### Calculated density of states near the Fermi level and work function of films that contain ruthenium

What follows is a set of 6 films that contain ruthenium, with the density of states near the Fermi level and work function of each worked out by calculation with optB88-vdW in SIESTA. Each structure had first been relaxed with PBEsol, a separate method from that used for the calculations themselves.

| crystal | crystal structure | film | DOS within 0.2 eV of the Fermi level (states/eV per atom) | work function (eV) |
|---|---|---|---|---|
| VRuO4(100) | Cmmm | 6.5 Å | 0.46 | 5.3 |
| Ni3Ru(100) | Pmmn | 4.1 Å | 1.79 | 5.2 |
| NbRuO4(100) | Cmmm | 13.0 Å | 0.70 | 5.1 |
| TiAlRu2(110) | Heusler | 4.3 Å | 1.10 | 4.5 |
| TiNbRu2(110) | Heusler | 4.4 Å | 0.85 | 4.1 |
| MgZrInRu(110) | P4mm | 4.6 Å | 0.69 | 3.8 |

Of all the crystals here, Ni3Ru(100) has the highest density of states near the Fermi level, at 1.79 states/eV per atom, and VRuO4(100) the lowest density of states near the Fermi level, at 0.46 states/eV per atom. As far as this table goes, the work function and the density of states near the Fermi level seem to be unrelated.